Maximum atomic spin moment and formation energy in crystals that contain hafnium

Listed are 12 crystals that contain hafnium with their maximum atomic spin moment and formation energy, as calculated with PBEsol in Quantum ESPRESSO. The mean atomic mass follows directly from the composition and is not a result of the calculations.

| crystal | mean atomic mass (u) | max. spin moment of an atom (μB) | formation energy (eV/atom) |
|---|---|---|---|
| KHf2FeO6 (Amm2) | 55 | 3.5 | −2.52 |
| SrCaHfMnO6 (Pmmm) | 46 | 2.4 | −2.86 |
| Hf2CrN3 (C2/c) | 75 | 2.0 | −1.46 |
| HfVCu2O4 (P4/mmm) | 53 | 1.8 | −1.53 |
| HfTiV2O8 (Cmm2) | 38 | 0.8 | −2.86 |
| HfTiV2O8 (Pm) | 38 | 0.7 | −2.81 |
| HfTiTa2O8 (Cmm2) | 60 | 0.6 | −3.01 |
| Hf2VRuO8 (Cmm2) | 53 | 0.6 | −2.61 |
| HfTiNb2O8 (Cmm2) | 45 | 0.4 | −2.96 |
| HfTi2TaO8 (Cmmm) | 49 | 0.3 | −3.15 |
| HfTi2NbO8 (Cmm2) | 41 | 0.2 | −3.11 |
| HfTi2NbO8 (C222) | 41 | 0.1 | −3.11 |

Crystals with a higher formation energy generally have a larger maximum atomic spin moment. Hf2VRuO8 departs from this: its formation energy is higher than that of SrCaHfMnO6 (−2.61 eV/atom against −2.86 eV/atom), yet its maximum atomic spin moment is smaller (0.6 μB against 2.4 μB). The tendency likewise fails for Hf2CrN3 and KHf2FeO6, since Hf2CrN3 combines the higher formation energy, −1.46 eV/atom against −2.52 eV/atom, with a smaller maximum atomic spin moment, 2.0 μB against 3.5 μB. The mean maximum atomic spin moment is 0.4 μB for the 7 crystals that contain titanium and 2.1 μB for the remainder.